Results for crystals of three elements, mean nearest-neighbour distance and degree of spin polarisation near the Fermi level

The table lists mean nearest-neighbour distance and degree of spin polarisation near the Fermi level for 14 crystals of three elements, all calculated with r2SCAN in VASP 6.6.1.

```
crystal      structure  mean nearest-neighbour distance (Å)  degree of spin polarisation (%)
Ti2CrN3          P-3m1                               2.0944                             3.94
MnCo2Sn        Heusler                               2.5794                            16.92
MnFePd6         P4/mmm                               2.7245                            39.37
MnFeAs           P-62m                               2.4293                            39.44
MnCoPd6         P4/mmm                               2.7260                            41.89
InFe6Si           R-3m                               2.3952                            42.20
Fe4Co3Pt          Cmmm                               2.4652                            63.35
Sc3TiO6          P-62m                               1.9690                            64.05
SrCrO2          P4/mmm                               2.1524                            83.46
TmNiBi    half-Heusler                               2.7882                            92.45
TmNiSb    half-Heusler                               2.7277                            93.40
MnBiO3             R3m                               2.0116                           100.00
FeCO3             R-3c                               1.4592                           100.00
Tl2MoCl6         Fm-3m                               2.6275                           100.00
```

Averaged over the 4 crystals that contain oxygen, the degree of spin polarisation near the Fermi level is 86.88 %. The remaining crystals average 53.30 %. Plotted against each other, degree of spin polarisation near the Fermi level and mean nearest-neighbour distance scatter without a clear trend in this set.